The following table gives volume per atom, density, formation energy and band gap for 7 crystals that contain oxygen, as calculated by VASP at the PBE level.

| crystal | structure | volume per atom (Å³) | density (g/cm³) | formation energy (eV/atom) | band gap (eV) |
|---|---|---|---|---|---|
| Cs4Na3LiSi2O8 | P1 | 18.255 | 4.00 | −2.04 | 3.296 |
| TiTaAlO6 | P4_2nm | 10.599 | 6.12 | −2.95 | 1.969 |
| LiNbMnO4 | P4_322 | 11.761 | 4.41 | −2.24 | 1.182 |
| Zn2HgO3 | Cm | 14.107 | 7.44 | −0.99 | 0.000 |
| Cu5Pb2O6 | P-31m | 13.983 | 7.57 | −0.61 | 0.000 |
| CaMgTi4O8 | Amm2 | 10.467 | 4.35 | −2.88 | 0.000 |
| SrTiNbSnO6 | F-43m | 12.852 | 5.72 | −2.56 | 0.000 |

Of all entries, Cu5Pb2O6 has the highest formation energy, at −0.61 eV/atom, and TiTaAlO6 the lowest, at −2.95 eV/atom. Formation energy and volume per atom tend to rise together across the table. One exception: formation energy is −0.61 eV/atom for Cu5Pb2O6 and −2.04 eV/atom for Cs4Na3LiSi2O8, while volume per atom is 13.983 Å³ for Cu5Pb2O6 and 18.255 Å³ for Cs4Na3LiSi2O8, so the volume per atom of Cu5Pb2O6 is smaller despite its higher formation energy. Mean formation energy: −2.80 eV/atom for the 3 crystals that contain titanium, −1.47 eV/atom for the rest.